Band gaps for a set of crystals of space group I4mm

This table summarises the band gaps of 11 crystals of space group I4mm. The values are not measured but were calculated with HSE06 in the unnamed plane-wave code. Relaxation of the crystal structures was carried out in advance with PBE. Of the quantities listed, only the mean atomic mass is independent of the calculations, since it is fixed by the formula.

<table>
<tr><th>crystal</th><th>band gap (eV)</th><th>mean atomic mass (u)</th></tr>
<tr><td>BaTi2PbO6</td><td>3.7</td><td>53.63</td></tr>
<tr><td>NbAlPb2O6</td><td>3.7</td><td>63.03</td></tr>
<tr><td>WSnO5</td><td>3.6</td><td>54.65</td></tr>
<tr><td>ZrTiPb2O6</td><td>3.4</td><td>64.95</td></tr>
<tr><td>BaCaTiO4</td><td>3.3</td><td>41.32</td></tr>
<tr><td>HfWO5</td><td>2.9</td><td>63.19</td></tr>
<tr><td>TaVO5</td><td>1.3</td><td>44.56</td></tr>
<tr><td>TaVSe5</td><td>0.0</td><td>89.54</td></tr>
<tr><td>TaVS5</td><td>0.0</td><td>56.03</td></tr>
<tr><td>ZrNbVN3</td><td>0.0</td><td>46.18</td></tr>
<tr><td>ZrNbAlN3</td><td>0.0</td><td>42.19</td></tr>
</table>

The 7 crystals that contain oxygen have a mean band gap of 3.1 eV, compared with 0.0 eV for the remainder. In these data, knowledge of the band gap gives little indication of the mean atomic mass.